Table of longitudinal speed of sound and density for crystals of space group P3m1 that contain oxygen

Calculations with MACE-MPA-0, carried out in MACE 0.3.16, gave the longitudinal speed of sound and density of 18 crystals of space group P3m1 that contain oxygen shown in the table. The mean atomic mass was not calculated but followed directly from the formula of each crystal.

| crystal | mean atomic mass (u) | longitudinal speed of sound (km/s) | density (g/cm³) |
|---|---|---|---|
| Mg4SiSnO8 | 26.6 | 5.82 | 3.75 |
| MgZn2CdO4 | 41.4 | 5.47 | 5.13 |
| MgHgO2 | 64.2 | 3.94 | 7.11 |
| ZnCuO2 | 40.2 | 5.33 | 5.54 |
| LuInO3 | 67.6 | 4.71 | 8.77 |
| MgZn2HgO4 | 52.5 | 4.44 | 6.38 |
| CsScWMoO8 | 48.8 | 3.43 | 3.74 |
| CaTiTeO2 | 49.5 | 4.75 | 4.95 |
| Zn2HgO3 | 63.2 | 4.33 | 7.41 |
| NbAlCO | 37.0 | 6.35 | 4.87 |
| HfHgCO | 101.8 | 3.96 | 10.10 |
| Ba2SrTi3O9 | 43.3 | 5.79 | 5.49 |
| LuBiO3 | 86.4 | 4.12 | 10.14 |
| LaGdSeO2 | 81.4 | 4.91 | 6.90 |
| NaCu4SO3 | 39.7 | 4.17 | 5.19 |
| CaTiSeO2 | 39.8 | 5.98 | 4.34 |
| Sr3ZrTiRuO9 | 43.1 | 6.79 | 5.43 |
| CaTiSO2 | 30.4 | 6.71 | 3.56 |

A tendency was seen for the mean atomic mass to be lower in crystals with a higher longitudinal speed of sound. For LaGdSeO2 and CsScWMoO8, the relation was reversed: LaGdSeO2 had the higher longitudinal speed of sound (4.91 km/s, compared with 3.43 km/s), yet its mean atomic mass (81.4 u) was higher than that of CsScWMoO8 (48.8 u). Moving down the group gave a continuous decrease in the longitudinal speed of sound (CaTiSO2 6.71 km/s, CaTiSeO2 5.98 km/s, CaTiTeO2 4.75 km/s). A similar longitudinal speed of sound did not imply a similar mean atomic mass: MgHgO2 (3.94 km/s) and HfHgCO (3.96 km/s) had values of mean atomic mass of 64.2 u and 101.8 u, respectively.